What follows are the calculated maximum atomic spin moment, outward shift of the neighbours and maximum shift of a host atom of 6 point defects in crystals that contain titanium. The method was r2SCAN, and the program was VASP 6.6.1.

| crystal | crystal structure | defect | max. spin moment of an atom (μB) | mean outward shift of neighbours (Å) | max. shift of a host atom (Å) |
|---|---|---|---|---|---|
| TiVO3 | R3c | O vacancy, cell of 39 atoms | 2.28 | −0.034 | 0.1 |
| TiAlCo4 | F-43m | Co-on-Al antisite, cell of 24 atoms | 1.79 | −0.024 | 0.1 |
| TiCd2SnO6 | R3 | Ti vacancy, cell of 39 atoms | 0.60 | 0.249 | 0.3 |
| Ti5SiN8 | I-4 | Ti vacancy (site 1 of 2), cell of 27 atoms | 0.47 | 0.100 | 0.1 |
| Ti2Si3C5 | P3m1 | Si vacancy (site 1 of 3), cell of 29 atoms | 0.34 | 0.421 | 0.5 |
| SrCaTi2O6 | I-42m | Ca vacancy, cell of 39 atoms | 0.10 | 0.181 | 0.2 |

As a rule, the maximum shift of a host atom is larger where the outward shift of the neighbours is larger.